Calculations with PBE+U in Quantum ESPRESSO 7.5 give the density and volume per atom of 15 crystals that contain titanium. The table collects the results. The column for mean atomic mass is taken from the formula alone, not from the calculations.

```
crystal           structure  density (g/cm³)  mean atomic mass (u)  volume per atom (Å³)
TiO2                 P3_221             2.16                  26.6                 20.48
TiO2                 P3_121             2.18                  26.6                 20.31
TiGe2O6                C222             2.93                  32.1                 18.20
TiO2               I4_1/amd             3.75                  26.6                 11.78
CaTiO3     cubic perovskite             3.85                  27.2                 11.74
TiO2                 rutile             4.12                  26.6                 10.74
TiGeO4                 Cmmm             4.94                  30.7                 10.33
ZrTiO4                P-4m2             5.15                  33.8                 10.91
BaSrTi2O6              I4mm             5.42                  41.7                 12.78
BaTiO3                  R3m             5.77                  46.6                 13.43
BaTiO3                 Amm2             5.77                  46.6                 13.43
Ba2TiSnO6              Amm2             6.33                  53.7                 14.10
Ti2Pb2SO5              Amm2             6.41                  62.2                 16.11
HfTiPb2O6              Pmm2             8.72                  73.7                 14.02
HfTiPb2O6              Imm2             8.94                  73.7                 13.69
```

Knowing the mean atomic mass of a crystal in this table does not tell us much about its volume per atom. At the top of the range lies TiO2 (P3_221), with a volume per atom of 20.48 Å³. At the bottom lies TiGeO4, with 10.33 Å³.